### Survey of volume per atom and density across crystals of two elements

Calculations with PBE in GPAW 26.7.0 provided the volume per atom and density of 10 crystals of two elements, which are presented in the following table. The column for mean atomic mass is derived from the chemical formulae rather than from the calculations.

| crystal | volume per atom (Å³) | density (g/cm³) | mean atomic mass (u) |
|---|---|---|---|
| GeO2 (P3_221) | 14.40 | 4.0 | 34.9 |
| CaMg2 (P6_3/mmc) | 28.25 | 1.7 | 29.6 |
| FeO2 (Fd-3m) | 10.71 | 4.5 | 29.3 |
| Ni3Au5 (P4mm) | 15.46 | 15.6 | 145.1 |
| SiGe9 (Imm2) | 23.56 | 4.8 | 68.2 |
| SiSn2 (P3m1) | 30.63 | 4.8 | 88.5 |
| Mn2Mo (P6_3/mmc) | 12.40 | 9.2 | 68.6 |
| Bi3Sb5 (Cm) | 33.95 | 7.6 | 154.5 |
| InF3 (R-3c) | 15.50 | 4.6 | 43.0 |
| MgPd (CsCl type) | 16.21 | 6.7 | 65.4 |

Ni3Au5 shows the highest density in the set, 15.6 g/cm³, while the lowest density, 1.7 g/cm³, is found for CaMg2. The data suggest a general tendency: where the mean atomic mass is higher, the density is usually higher too. One departure from the trend concerns SiSn2 and MgPd. With 88.5 u against 65.4 u, SiSn2 has the higher mean atomic mass, but its density (4.8 g/cm³) is lower than that of MgPd (6.7 g/cm³). The lower density of SiSn2 despite its heavier atoms is explained by the room they occupy: the volume per atom is 30.63 Å³, compared with 16.21 Å³ for MgPd.